# Crystals that contain terbium: calculated formation energy and net spin moment per atom outside the frozen 4f shells

I calculated the formation energy and net spin moment per atom outside the frozen 4f shells of 8 crystals that contain terbium with PBE in VASP and list the results in the table below. The mean atomic mass in the table is not a result of the calculations but follows directly from each formula.

```json
[
  {"crystal": "Tb2MgMn2", "structure": "P4/mbm", "formation energy (eV/atom)": 0.12, "net moment per atom, without frozen 4f (μB)": 1.034, "mean atomic mass (u)": 90.4},
  {"crystal": "TbV2Ir3", "structure": "Imma", "formation energy (eV/atom)": -0.48, "net moment per atom, without frozen 4f (μB)": 0.079, "mean atomic mass (u)": 139.6},
  {"crystal": "Tb6Mn23P", "structure": "Fm-3m", "formation energy (eV/atom)": 0.00, "net moment per atom, without frozen 4f (μB)": 0.764, "mean atomic mass (u)": 74.9},
  {"crystal": "RbTbNiS3", "structure": "Cmcm", "formation energy (eV/atom)": -1.53, "net moment per atom, without frozen 4f (μB)": 0.000, "mean atomic mass (u)": 66.5},
  {"crystal": "Tb2Zn3Fe2Sb", "structure": "Cmcm", "formation energy (eV/atom)": -0.26, "net moment per atom, without frozen 4f (μB)": 0.000, "mean atomic mass (u)": 93.4},
  {"crystal": "Tb3Co4P4", "structure": "Pmmm", "formation energy (eV/atom)": -1.05, "net moment per atom, without frozen 4f (μB)": 0.000, "mean atomic mass (u)": 76.0},
  {"crystal": "TbNiB4", "structure": "I4/mmm", "formation energy (eV/atom)": -0.58, "net moment per atom, without frozen 4f (μB)": 0.000, "mean atomic mass (u)": 43.5},
  {"crystal": "Tb5FeSb9", "structure": "P4/n", "formation energy (eV/atom)": -0.60, "net moment per atom, without frozen 4f (μB)": 0.178, "mean atomic mass (u)": 129.8}
]
```

In general, the net spin moment per atom outside the frozen 4f shells is larger where the formation energy is higher, although the trend is not strict. Compare Tb2Zn3Fe2Sb and Tb5FeSb9. The formation energy of Tb2Zn3Fe2Sb is higher (-0.26 eV/atom against -0.60 eV/atom), but its net spin moment per atom outside the frozen 4f shells is smaller (0.000 μB against 0.178 μB), contrary to the tendency.